The table below lists the transverse speed of sound, bulk modulus, density and Poisson's ratio of 9 crystals that contain manganese, calculated with r2SCAN in VASP.

```
crystal                    transverse speed of sound (km/s)  bulk modulus (GPa)  density (g/cm³)  Poisson's ratio
MnBe3Se4 (P-43m)                                       2.97                  73            4.301             0.28
RbMnF3 (cubic perovskite)                              2.83                  74            4.324             0.30
MnAl2 (fluorite)                                       2.78                  79            3.426             0.35
Ba2MnMoO6 (Fm-3m)                                      3.28                 136            6.314             0.29
MnPt (R-3m)                                            2.06                 168           13.709             0.35
ZrMnIrGe (F-43m)                                       2.74                 213           11.473             0.32
HfMnIrGe (F-43m)                                       2.56                 224           14.191             0.32
Mn3Fe (Cu3Au type)                                     4.12                 311            8.884             0.29
MnFe (P4/mmm)                                          4.25                 314            9.045             0.28
```

Of the crystals listed, MnFe has the highest transverse speed of sound (4.25 km/s) and MnPt the lowest (2.06 km/s). There is a broad tendency for a higher Poisson's ratio to go with a lower transverse speed of sound. MnAl2 and HfMnIrGe go against this tendency. MnAl2 has the higher Poisson's ratio (0.35 against 0.32), yet its transverse speed of sound is higher (2.78 km/s against 2.56 km/s).